Here are 16 crystals of space group P6_3/mmc, each with its transverse speed of sound and elastic constant C13 as calculated with PBEsol in the unnamed code.

| crystal | transverse speed of sound (km/s) | C13 (GPa) |
|---|---|---|
| Ta3SiC2 | 2.99 | 213 |
| ZrHfN2 | 4.22 | 152 |
| TiAlMo2C2 | 4.54 | 146 |
| Ta2Al3Ir | 3.13 | 134 |
| Ta2Al3Rh | 3.31 | 128 |
| Mn3Si | 2.94 | 117 |
| Ti3GaC2 | 5.02 | 80 |
| Hf3AlC2 | 3.42 | 78 |
| Zr2AlC | 4.23 | 68 |
| MgHfSi | 2.75 | 68 |
| Zr2TlC | 3.00 | 64 |
| SrCuN | 2.85 | 57 |
| Ti2In | 2.87 | 49 |
| SrPdP | 2.45 | 41 |
| Li2AuP | 2.20 | 18 |
| CaLi2 | 2.76 | 9 |

The highest elastic constant C13 belongs to Ta3SiC2 (213 GPa), the lowest elastic constant C13 to CaLi2 (9 GPa). The transverse speed of sound mostly goes up with the elastic constant C13. Ta3SiC2 and Ti3GaC2 go against this. Ta3SiC2 has the higher elastic constant C13 (213 GPa against 80 GPa), yet its transverse speed of sound is lower (2.99 km/s against 5.02 km/s). The 3 crystals that contain tantalum have a mean elastic constant C13 of 158 GPa, the rest one of 73 GPa.